MACE-MPA-0 calculations with MACE were performed for 15 crystals of three elements, and the resulting Debye temperature, Young's modulus and elastic constant C11 are given in the table. The values of the mean atomic mass are derived from the composition alone and are not results of the calculations.

| crystal | mean atomic mass (u) | elastic Debye temperature (K) | Young's modulus (GPa) | C11 (GPa) |
|---|---|---|---|---|
| K2TaI6 (Fm-3m) | 113.4 | 109.78 | 15.18 | 17.4 |
| CsPbCl3 (cubic perovskite) | 89.3 | 157.31 | 25.65 | 45.6 |
| SiGe7Sn2 (R3m) | 77.4 | 270.42 | 75.35 | 107.6 |
| ScNiSb (half-Heusler) | 75.1 | 394.92 | 168.30 | 208.5 |
| HfPtSi (half-Heusler) | 133.9 | 290.35 | 169.78 | 256.8 |
| VMnN (I-4m2) | 40.0 | 506.58 | 174.65 | 314.2 |
| Nb5SiC6 (P31m) | 47.1 | 470.03 | 179.44 | 307.7 |
| TiMnN (I-4m2) | 38.9 | 550.59 | 189.36 | 279.5 |
| CoPt3Si4 (I4mm) | 94.6 | 352.89 | 195.72 | 296.0 |
| V6FeGe (Pm-3) | 54.3 | 481.54 | 208.36 | 286.4 |
| TiVFe2 (P4/mmm) | 52.6 | 487.31 | 209.03 | 247.0 |
| TiCrN2 (P4/mmm) | 32.0 | 613.47 | 229.36 | 298.6 |
| CrBe2Co (Heusler) | 32.2 | 639.75 | 239.17 | 242.3 |
| TaW2N3 (P-62c) | 98.4 | 492.43 | 437.88 | 688.2 |
| TaV4C5 (I4/mmm) | 44.5 | 780.15 | 485.03 | 585.4 |

A higher Debye temperature is generally accompanied by a higher Young's modulus, although the trend is not strict. This tendency is not followed by VMnN and CoPt3Si4. Although the Debye temperature of VMnN is higher (506.58 K against 352.89 K), its Young's modulus of 174.65 GPa is lower than the 195.72 GPa of CoPt3Si4. A mean Debye temperature of 563.89 K is found for the 4 crystals that contain vanadium, and of 394.72 K for the others. The upper end of the Debye temperature range is occupied by TaV4C5 (780.15 K) and the lower end by K2TaI6 (109.78 K).